Results on volume per atom and band gap for crystals that contain chlorine

For 6 crystals that contain chlorine, the volume per atom and band gap have been calculated with r2SCANh, using VASP 6.6.1. The results are collected in the table below. It should be stated that the mean atomic mass follows from the formula alone and is not a calculated quantity.

```
crystal    structure  mean atomic mass (u)  volume per atom (Å³)  band gap (eV)
KCl      zinc blende                  37.3                  43.1            6.0
RbCl       rock salt                  60.5                  36.1            6.2
CsCl       CsCl type                  84.2                  35.4            6.6
KCl        rock salt                  37.3                  31.1            6.5
SrCl2       fluorite                  52.8                  28.5            6.6
NaCl       rock salt                  29.2                  21.8            6.7
```

The values of band gap are bounded by those of NaCl and KCl (zinc blende), at 6.7 eV and 6.0 eV respectively. In general, the larger the band gap, the smaller the volume per atom, with some exceptions. One departure from the trend concerns CsCl and KCl (rock salt). With a band gap of 6.6 eV, CsCl lies above KCl (rock salt) at 6.5 eV, but its volume per atom, 35.4 Å³, is larger than that of KCl (rock salt), 31.1 Å³.